Surface energy and density of states near the Fermi level of films that contain germanium

Each row of the table is one of 8 films that contain germanium, and the columns give the surface energy and density of states near the Fermi level. All values come from calculations with PBEsol, run in VASP 6.6.1.

\begin{tabular}{lrrrr}
\hline
crystal & crystal structure & film & surface energy (J/m²) & DOS within 0.2 eV of the Fermi level (states/eV per atom) \\
\hline
HfTiSi3Ge(100) & C2 & 8.6 Å & 1.817 & 0.464 \\
HfTiGe2(010) & Amm2 & 5.7 Å & 1.803 & 0.877 \\
ZrGe(100) & NiAs type & 5.6 Å & 1.713 & 1.099 \\
LaCoCuGe2(100) & I-4m2 & 6.2 Å & 1.456 & 0.709 \\
NiPtGe(100) & Pmmn & 5.6 Å & 1.450 & 0.580 \\
HfGe2(001) & Cmcm & 9.4 Å & 1.372 & 0.348 \\
Si2GeSn(010) & Cm & 10.3 Å & 0.727 & 0.406 \\
SiGe2Pb(11-20) & R3m & 10.4 Å & 0.691 & 0.309 \\
\hline
\end{tabular}

- In most cases, a crystal whose density of states near the Fermi level is higher also has a surface energy that is higher, although there are exceptions.
- Compare ZrGe(100) with HfTiSi3Ge(100). Although ZrGe(100) has the higher density of states near the Fermi level (1.099 states/eV per atom, against 0.464 states/eV per atom for HfTiSi3Ge(100)), its surface energy of 1.713 J/m² is lower than the 1.817 J/m² of HfTiSi3Ge(100).
- The highest surface energy in the table belongs to HfTiSi3Ge(100), at 1.817 J/m². The lowest belongs to SiGe2Pb(11-20), at 0.691 J/m².
- Averaged over the 3 crystals that contain silicon, the surface energy is 1.078 J/m². For the remaining crystals the mean is 1.559 J/m².